What follows are calculated work function and density of states near the Fermi level for 6 films that contain titanium. I did the calculations in SIESTA 5.4.2 at the optB88-vdW level. I should mention that the geometries were relaxed beforehand with r2SCAN.

```
crystal          crystal structure    film  work function (eV)  DOS within 0.2 eV of the Fermi level (states/eV per atom)
HfTi2CN2(10-10)              P-3m1   8.0 Å                 3.8                                                      0.413
ZrTi4N5(001)                  Immm  15.2 Å                 2.9                                                      0.473
HfTiCrN3(010)                 Imm2   6.5 Å                 3.1                                                      0.381
TiGe2(001)                    Fddd  13.1 Å                 4.1                                                      0.717
Ti5Ru4W(101)                P4/mmm   9.0 Å                 3.3                                                      0.667
TiTaC(11-20)                  P3m1   6.1 Å                 3.1                                                      0.809
```

There is no pattern I can make out linking density of states near the Fermi level to work function for these crystals.